## Results for films that contain selenium: electron affinity and minimum direct gap

Using the unnamed code with PBEsol, we obtained the electron affinity and minimum direct gap of 13 films that contain selenium, listed in the table below.

```
crystal,crystal structure,film,electron affinity (eV),minimum direct gap (eV)
ZnHgSeS(11-20),P3m1,4.0 Å,3.849,2.01
CdHg4Te4Se(11-20),R3m,6.8 Å,4.201,0.82
ZnHg3Te2Se2(010),Cm,8.7 Å,4.384,0.76
Ag2SiSe3(010),Cmc2_1,10.8 Å,4.328,1.00
MgZn4Se4S(11-20),R3m,4.0 Å,3.401,2.51
Zn4SeS3(11-20),P3m1,5.7 Å,3.474,2.66
ZnBe2CdTe3Se(010),Cm,6.2 Å,4.010,1.67
Zr5Si5Se4O16(001),–,"13 Å, Se at the surface",4.352,0.81
Zn5Se2S3(11-20),R3m,7.7 Å,3.620,2.38
Li3AlGa2Se3S3(010),Cm,11.0 Å,3.779,2.12
Pb5TeSeS3(11-20),R3m,4.3 Å,3.237,1.59
Zn4HgTe2Se3(11-20),R3m,6.2 Å,3.862,1.52
In2CuAgTe2Se2(100),C2,12.2 Å,4.322,0.70
```

The electron affinity spans from 3.237 eV for Pb5TeSeS3(11-20) to 4.384 eV for ZnHg3Te2Se2(010). The electron affinity and the minimum direct gap tend to move in opposite directions. Where the electron affinity is larger, the minimum direct gap is mostly smaller. An exception appears between Zn5Se2S3(11-20) (electron affinity 3.620 eV, minimum direct gap 2.38 eV) and Pb5TeSeS3(11-20) (electron affinity 3.237 eV, minimum direct gap 1.59 eV). The electron affinity is larger for Zn5Se2S3(11-20), but its minimum direct gap is larger. Another exception appears for Zr5Si5Se4O16(001) and In2CuAgTe2Se2(100). The electron affinity of Zr5Si5Se4O16(001) is larger (4.352 eV against 4.322 eV), while its minimum direct gap of 0.81 eV is larger than the 0.70 eV of In2CuAgTe2Se2(100). The mean electron affinity is 3.560 eV for the 6 crystals that contain sulfur and 4.208 eV for the remaining ones.